Below you will find Grüneisen parameter and mean nearest-neighbour distance of 13 crystals that contain iridium. The numbers come from PET-OMAD-S calculations run in UPET 0.3.1.

| crystal | Grüneisen parameter at 300 K | mean nearest-neighbour distance (Å) |
|---|---|---|
| CuIr3 (Cu3Au type) | 2.7 | 2.68 |
| IrRu (P4/mmm) | 2.4 | 2.68 |
| PtIrSi (half-Heusler) | 2.3 | 2.43 |
| Pt3Ir (Cu3Au type) | 2.1 | 2.75 |
| NiIrRu2 (P-6m2) | 2.1 | 2.57 |
| Co3IrSi4 (R3) | 2.0 | 2.33 |
| CaIrSi3 (I4mm) | 1.9 | 2.49 |
| Ni3IrSi8 (Pm-3m) | 1.8 | 2.35 |
| Sc3AlIr4 (Im-3m) | 1.8 | 2.72 |
| TiAlIrRu (F-43m) | 1.8 | 2.61 |
| YIr (CsCl type) | 1.7 | 2.93 |
| IrSbSe (P2_13) | 1.4 | 2.56 |
| TiIrSb (half-Heusler) | 0.6 | 2.65 |

Of all the crystals listed, CuIr3 has the largest Grüneisen parameter (2.7) and TiIrSb the smallest (0.6). We could not find any clear link between mean nearest-neighbour distance and Grüneisen parameter in these results.